The table lists the mean nearest-neighbour distance, density of states near the Fermi level and basal-plane product of resistivity and mean free path of 7 crystals of space group P3m1 that contain rhodium. All values were calculated with PBEsol in VASP 6.6.1.

<table>
<tr><th>crystal</th><th>mean nearest-neighbour distance (Å)</th><th>DOS within 0.2 eV of the Fermi level (states/eV per atom)</th><th>basal-plane product of resistivity and mean free path (×10⁻¹⁶ Ω m²)</th></tr>
<tr><td>CuAgRhIr</td><td>2.64</td><td>0.92</td><td>6.783</td></tr>
<tr><td>Cu2AgRh</td><td>2.57</td><td>0.73</td><td>6.538</td></tr>
<tr><td>CuRh</td><td>2.56</td><td>1.04</td><td>6.605</td></tr>
<tr><td>NiRh2Ru</td><td>2.55</td><td>1.45</td><td>4.929</td></tr>
<tr><td>Al3NiRhIr</td><td>2.53</td><td>0.53</td><td>11.241</td></tr>
<tr><td>AlRh</td><td>2.48</td><td>0.71</td><td>5.918</td></tr>
<tr><td>Al3CoNiRh</td><td>2.48</td><td>0.63</td><td>9.566</td></tr>
</table>

- In most cases, where the density of states near the Fermi level is higher, the basal-plane product of resistivity and mean free path is smaller.
- Compare CuAgRhIr and AlRh. CuAgRhIr has the higher density of states near the Fermi level, 0.92 states/eV per atom against 0.71 states/eV per atom. Its basal-plane product of resistivity and mean free path, 6.783 ×10⁻¹⁶ Ω m², is still larger than the 5.918 ×10⁻¹⁶ Ω m² of AlRh.
- Top of the range in basal-plane product of resistivity and mean free path: Al3NiRhIr, 11.241 ×10⁻¹⁶ Ω m². Bottom: NiRh2Ru, 4.929 ×10⁻¹⁶ Ω m².